**Band gap and maximum atomic spin moment for crystals that contain nickel**

The table gives band gap and maximum atomic spin moment for 7 crystals that contain nickel, calculated with HSE03 in the unnamed code. Geometries come from an earlier relaxation with PBEsol. Mean atomic mass is not a calculated result. It follows from the formula.

| crystal | band gap (eV) | mean atomic mass (u) | max. spin moment of an atom (μB) |
|---|---|---|---|
| MgNiO2 (R-3m) | 4.59 | 28.75 | 1.70 |
| NiO (R-3m) | 4.37 | 37.35 | 1.66 |
| TiNiO3 (R-3) | 3.45 | 30.91 | 1.69 |
| TbNiSb (half-Heusler) | 0.32 | 113.13 | 6.03 |
| HoNiSb (half-Heusler) | 0.00 | 115.13 | 3.57 |
| FeNiPd2 (P4/mmm) | 0.00 | 81.84 | 3.69 |
| LiNiO2 (R-3m) | 0.00 | 24.41 | 1.13 |

A larger maximum atomic spin moment tends to go with a higher mean atomic mass, though not in every case. MgNiO2 and NiO are an exception. The maximum atomic spin moment of MgNiO2, 1.70 μB, exceeds that of NiO, 1.66 μB, yet the mean atomic mass of MgNiO2 is lower: 28.75 u against 37.35 u. Mean maximum atomic spin moment: 1.54 μB for the 4 crystals that contain oxygen, 4.43 μB for the rest. Of the crystals listed, TbNiSb has the largest maximum atomic spin moment (6.03 μB). The smallest belongs to LiNiO2 (1.13 μB).